### Progress table: elastic constant C33, maximum zone-centre phonon frequency without LO shift and volume per atom of crystals that contain cadmium

This report covers 10 crystals that contain cadmium. For each of them I calculated the elastic constant C33, maximum zone-centre phonon frequency without LO shift and volume per atom with MACE-MPA-0 in MACE 0.3.16, and the table gives the values.

```
crystal           C33 (GPa)  max. phonon at Γ, no LO shift (cm⁻¹)  volume per atom (Å³)
CdSnTeS (R3m)         39.04                                   155                27.109
RbScCdN2 (P-4m2)      61.26                                   473                22.002
CdGeP2 (I-42d)        70.00                                   321                23.202
LaCd2Ge2 (P-3m1)      70.77                                   134                25.624
Cd3BiO8 (R-3m)        88.00                                   484                18.759
Ca2Zn2CdO5 (R3m)     142.24                                   530                15.588
LaCdPO (R-3m)        159.29                                   426                20.392
ZrCdO3 (R-3)         169.45                                   595                13.882
CdCuO2 (R3m)         175.88                                   462                14.236
ScInCdO4 (R3m)       205.35                                   540                14.217
```

Among these results, CdSnTeS has the lowest elastic constant C33 (39.04 GPa) and ScInCdO4 the highest elastic constant C33 (205.35 GPa). I see a general tendency for a higher elastic constant C33 to go with a smaller volume per atom. I note an exception in LaCd2Ge2 compared with RbScCdN2: its elastic constant C33 is higher (70.77 GPa versus 61.26 GPa), while its volume per atom is larger (25.624 Å³ versus 22.002 Å³). The mean elastic constant C33 differs between the two groups, at 156.70 GPa for the 6 crystals that contain oxygen and 60.27 GPa for all others.